### Table of elastic constant C33, maximum zone-centre phonon frequency without LO shift, elastic constant C12 and minimum optical phonon frequency for crystals that contain nickel

Consider 16 crystals that contain nickel. For each of them, elastic constant C33, maximum zone-centre phonon frequency without LO shift, elastic constant C12 and minimum optical phonon frequency were calculated with PET-OMat-S, using UPET, and the results are collected in the table.

```
crystal	C33 (GPa)	max. phonon at Γ, no LO shift (cm⁻¹)	C12 (GPa)	min. optical phonon at Γ (cm⁻¹)
TiNi6Si4 (P-6m2)	249.65	442.1	138.19	130
NiIrSi2 (P4mm)	377.15	394.3	232.51	131
Nb2Ni3Ag (R-3m)	266.20	359.6	130.79	31
Co2NiMo2Si4 (P3m1)	285.10	349.2	148.90	63
Co3Ni2Cu3 (P-6m2)	279.32	312.3	148.19	-72
CoNi2Cu (R-3m)	337.28	288.6	124.88	97
Hf2NiRuSi2 (R-3m)	209.19	287.2	106.91	108
CdNi4Ge (P-6m2)	288.13	285.7	181.34	-67
FeNiPt2 (P3m1)	311.07	284.3	158.19	45
Co8NiMo (P3m1)	348.22	279.6	167.31	47
MnFeCoNi (P4mm)	195.64	275.7	-69.67	153
MnFe2Ni5Pt2 (P4mm)	227.61	266.2	96.79	48
Fe2NiPt2 (I4mm)	200.34	262.8	155.20	78
NiAuPd2 (P3m1)	246.50	233.5	143.57	50
Ni3Au5 (P4mm)	162.74	229.9	140.74	37
SrNiCuAs2 (I-4m2)	93.72	213.6	32.11	31
```

Of all entries, NiIrSi2 shows the highest elastic constant C33 (377.15 GPa), while SrNiCuAs2 shows the lowest (93.72 GPa). As a rule, though not without exceptions, a higher elastic constant C33 goes together with a higher elastic constant C12 in this table. Against the tendency, CoNi2Cu combines a higher elastic constant C33 than Fe2NiPt2 (337.28 GPa against 200.34 GPa) with an elastic constant C12 that is lower (124.88 GPa against 155.20 GPa). Negative entries in the table of phonon frequencies should be read as imaginary frequencies. Their presence shows that the structure is not stable in the form given.